The table below lists the mean nearest-neighbour distance, density and minimum direct gap of 17 crystals that contain oxygen, which we calculate with PBEsol+D3(BJ) in Quantum ESPRESSO 7.5. The formula fixes the mean atomic mass, so this column does not depend on the calculations.

| crystal | structure | mean atomic mass (u) | mean nearest-neighbour distance (Å) | density (g/cm³) | minimum direct gap (eV) |
|---|---|---|---|---|---|
| K3ClO | Pm-3m | 33.75 | 2.7113 | 2.2 | 1.06 |
| SrO | rock salt | 51.81 | 2.5382 | 5.3 | 3.23 |
| Na3ClO | Pm-3m | 24.08 | 2.3879 | 2.3 | 2.23 |
| Mg3ZnO4 | Pm-3m | 25.29 | 2.0964 | 4.6 | 3.62 |
| MgO | rock salt | 20.15 | 2.0877 | 3.7 | 4.92 |
| SrGeO3 | cubic perovskite | 41.65 | 2.0472 | 6.4 | 1.26 |
| LaAlO3 | R-3c | 42.78 | 2.0061 | 6.7 | 3.94 |
| InCuO2 | R-3m | 52.59 | 1.9013 | 6.6 | 0.86 |
| Al4CN2O | I-42m | 20.49 | 1.8986 | 3.2 | 2.39 |
| Cd4SiGeO8 | P3m1 | 48.45 | 1.8706 | 6.1 | 1.13 |
| BaO2 | I4/mmm | 56.44 | 1.8616 | 5.9 | 2.08 |
| Mg4SiGeO8 | P3m1 | 23.28 | 1.7996 | 3.7 | 4.06 |
| SiO2 | rutile | 20.03 | 1.7618 | 4.3 | 5.57 |
| SiO2 | Ama2 | 20.03 | 1.6193 | 2.3 | 5.82 |
| SiO2 | P6_222 | 20.03 | 1.6133 | 2.4 | 5.77 |
| BPO4 | I-4 | 17.63 | 1.4771 | 2.8 | 7.71 |
| N2O | Pnma | 14.67 | 1.1532 | 1.6 | 5.95 |

- In most cases, a crystal with a higher mean atomic mass has a smaller minimum direct gap.
- The tendency does not hold for SrO and K3ClO. With 51.81 u against 33.75 u, SrO has the higher mean atomic mass, yet its minimum direct gap is larger: 3.23 eV against 1.06 eV.
- The minimum direct gap ranges from 0.86 eV for InCuO2 to 7.71 eV for BPO4.